## Crystals of space group P222_1 that contain sulfur and their calculated band gap and density

The table below lists the band gap and density of 10 crystals of space group P222_1 that contain sulfur, as calculated with r2SCAN in VASP 6.6.1.

```
crystal    band gap (eV)  density (g/cm³)
Sc2CuAgS4           1.43            3.604
GeSnS4              2.65            3.357
Li2ScInS4           3.14            2.743
TiSnS4              1.86            3.028
AlGaAg2S4           1.99            4.290
CdHgSeS             0.33            6.401
ScInCu2S4           1.21            4.092
ScInAu2S4           1.38            5.782
ScInAg2S4           1.68            4.289
Ga2AgAuS4           1.19            5.534
```

In most cases, the crystals whose band gap is larger are those whose density is lower. One exception is AlGaAg2S4. Its band gap of 1.99 eV exceeds the 1.43 eV of Sc2CuAgS4, while its density, at 4.290 g/cm³, is higher than that of Sc2CuAgS4, at 3.604 g/cm³.